# Crystals that contain bromine: densities

Given below are densities of 16 crystals that contain bromine, as calculated with PBE using VASP. Mean atomic masses are taken from the formulas, not from the calculations.

| crystal | density (g/cm³) | mean atomic mass (u) |
|---|---|---|
| Na3BrO (Pm-3m) | 2.79 | 33.0 |
| Si3Br (P4/mmm) | 3.74 | 41.0 |
| CaAlBrCl3 (P4/mmm) | 1.82 | 42.2 |
| Mg2TeBr2 (P4/mmm) | 4.03 | 67.2 |
| NaSrBr3 (cubic perovskite) | 2.74 | 70.1 |
| TiBr3 (ReO3 type) | 3.54 | 71.9 |
| RbBr3 (R-3m) | 3.67 | 81.3 |
| SrBr3 (Cu3Au type) | 4.59 | 81.8 |
| ZrBr3 (P6/mmm) | 4.60 | 82.7 |
| Cu2IBr (Ima2) | 5.36 | 83.5 |
| MoBr3 (Fm-3m) | 6.62 | 83.9 |
| CsBr2 (fluorite) | 3.15 | 97.6 |
| ZnTlBr3 (cubic perovskite) | 5.78 | 101.9 |
| Ag2IBr (R-3m) | 6.48 | 105.6 |
| HfBiBr3 (cubic perovskite) | 6.98 | 125.4 |
| Au3Br (P6_3/mmc) | 12.58 | 167.7 |

Au3Br has the highest density in the table, at 12.58 g/cm³. CaAlBrCl3 has the lowest, at 1.82 g/cm³. Where the density is higher, the mean atomic mass is usually higher as well. The trend is not followed by Mg2TeBr2 and CsBr2. The density of Mg2TeBr2 is higher (4.03 g/cm³, against 3.15 g/cm³ for CsBr2), while the mean atomic mass of Mg2TeBr2, at 67.2 u, is lower than the 97.6 u of CsBr2. CsBr2 has the heavier atoms but is still less dense than Mg2TeBr2. Its atoms take up more room (51.5 Å³ against 27.7 Å³ per atom), and density is mean atomic mass over volume per atom. That explains the difference.

Densities from PBE are usually slightly too low, since the volumes it gives are usually slightly larger than measured.